### Data for crystals that contain ruthenium: basal-plane product of resistivity and mean free path, formation energy and Drude plasma energy

Listed here are the basal-plane product of resistivity and mean free path, formation energy and Drude plasma energy of 9 crystals that contain ruthenium, each value calculated with r2SCAN in the unnamed code.

| crystal | basal-plane product of resistivity and mean free path (×10⁻¹⁶ Ω m²) | formation energy (eV/atom) | Drude plasma energy (eV) |
|---|---|---|---|
| RuMo2 (I4/mmm) | 4.52 | 0.22 | 7.36 |
| Cu2Ru (I4/mmm) | 4.89 | 0.23 | 6.55 |
| TaNbRu2 (P4/mmm) | 8.25 | -0.33 | 5.60 |
| Ta2CuRu (I4/mmm) | 8.40 | -0.09 | 5.74 |
| LaRu2 (P6/mmm) | 10.39 | -0.01 | 4.24 |
| Ti2CuRu (P4mm) | 11.15 | -0.22 | 3.99 |
| VRuGe (P-6m2) | 12.07 | -0.24 | 5.20 |
| LuRu2Si2 (I4/mmm) | 15.64 | -0.93 | 4.70 |
| TaAlRu2 (P4/mmm) | 23.57 | -0.75 | 3.43 |

I find that a higher formation energy usually goes with a smaller basal-plane product of resistivity and mean free path here. The tendency does not hold for LaRu2 and TaNbRu2. The formation energy of LaRu2 is higher (-0.01 eV/atom against -0.33 eV/atom), but its basal-plane product of resistivity and mean free path (10.39 ×10⁻¹⁶ Ω m²) is larger than that of TaNbRu2 (8.25 ×10⁻¹⁶ Ω m²). Of the crystals listed, Cu2Ru has the highest formation energy (0.23 eV/atom) and LuRu2Si2 the lowest formation energy (-0.93 eV/atom).